# Crystals of space group Pc: calculated band gaps

The following table summarizes calculated band gaps for 6 crystals of space group Pc. The calculations employed LDA as implemented in VASP. All calculations were performed on structures previously relaxed at the PBE level. The mean atomic mass requires no calculation and is obtained from the chemical formula.

\begin{tabular}{lrr}
\hline
crystal & band gap (eV) & mean atomic mass (u) \\
\hline
Nb2AsP & 0.0 & 72.9 \\
Al2CuAgSe4 & 0.7 & 67.7 \\
ScAlGa2As4 & 0.6 & 63.9 \\
Zn2SiSnN4 & 1.2 & 41.7 \\
Ti3PdSi4 & 0.0 & 45.3 \\
Zn2SiGeN4 & 2.4 & 35.9 \\
\hline
\end{tabular}

Crystals with a higher mean atomic mass tend to have a smaller band gap. This tendency is not without exceptions. Although Al2CuAgSe4 has the higher mean atomic mass (67.7 u against 45.3 u for Ti3PdSi4), its band gap of 0.7 eV is larger than that of Ti3PdSi4, 0.0 eV.